**Calculated formation energy, density and volume per atom of crystals that contain hafnium**

Below are calculated values for 9 crystals that contain hafnium. The table gives the formation energy, density and volume per atom, computed with rev-vdW-DF2 in VASP 6.6.1. The calculations do not give the mean atomic mass. It is derived from the formula of each crystal.

| crystal | formation energy (eV/atom) | density (g/cm³) | mean atomic mass (u) | volume per atom (Å³) |
|---|---|---|---|---|
| HfNbTe4 (P2/m) | −0.60 | 7.782 | 130.30 | 27.8 |
| HfTaSe4 (P-3m1) | −1.04 | 8.051 | 112.55 | 23.2 |
| Hf2TeSeS2 (P2/m) | −1.39 | 6.900 | 104.61 | 25.2 |
| HfPbCO (P3m1) | −0.67 | 9.254 | 103.42 | 18.6 |
| HfSeS (Cm) | −1.54 | 6.824 | 96.51 | 23.5 |
| Hf2TiSe4S2 (P-3m1) | −1.35 | 6.377 | 87.21 | 22.7 |
| ZrHf2TiSe6S2 (Cm) | −1.39 | 6.101 | 86.17 | 23.5 |
| ZrHf2Pb3O9 (P4mm) | −2.75 | 9.346 | 80.92 | 14.4 |
| MgHfO3 (P4mm) | −3.07 | 6.098 | 50.16 | 13.7 |

The volume per atom ranges from 13.7 Å³ for MgHfO3 to 27.8 Å³ for HfNbTe4. In general, a higher mean atomic mass goes with a larger volume per atom.

Compare HfPbCO with ZrHf2TiSe6S2. The mean atomic mass is 103.42 u for HfPbCO and 86.17 u for ZrHf2TiSe6S2. The volume per atom is 18.6 Å³ for HfPbCO and 23.5 Å³ for ZrHf2TiSe6S2, so it is smaller for the crystal with the higher mean atomic mass. Hf2TeSeS2 and HfPbCO are close in mean atomic mass, at 104.61 u and 103.42 u. In volume per atom they are far apart, at 25.2 Å³ and 18.6 Å³.

Some of these crystals exist only on paper. The calculations do not show whether all of them can be made.